Below are 9 point defects in crystals that contain antimony. Their change in volume per atom and distance to the site's neighbours come from r2SCAN calculations carried out in VASP.

```
crystal	crystal structure	defect	change in volume (%)	mean distance to neighbours (Å)
In6SbAsP4	Cm	25% Se	5.0	2.758
Mg3SbAs	Pm	Sn-doped, cell of 30 atoms	1.9	2.899
GaInSbAs	P3m1	Hg-doped, cell of 36 atoms	0.8	2.727
Ga3In2Sb5	Imm2	20% Ge	-4.6	2.496
Al2In4Sb3P3	Cm	25% Ge	0.7	2.617
Al5Sb2As2P	Cm	S-doped, cell of 30 atoms	-2.6	2.469
In6SbAs5	P3m1	5.56% Cd	-0.5	2.654
TiSb2	I4/mcm	Zr-doped, cell of 24 atoms	1.7	2.990
NbFeSb	half-Heusler	Pb-doped, cell of 24 atoms	0.8	2.622
```

The distance to the site's neighbours ranges from 2.469 Å for S-doped Al5Sb2As2P to 2.990 Å for Zr-doped TiSb2. Crystals with a larger change in volume per atom mostly have a larger distance to the site's neighbours as well. For In6SbAsP4 with 25% Se and Zr-doped TiSb2, the change in volume per atom is 5.0 % and 1.7 %, and the distance to the site's neighbours is 2.758 Å and 2.990 Å. Here the crystal with the larger change in volume per atom has the smaller distance to the site's neighbours, against the tendency.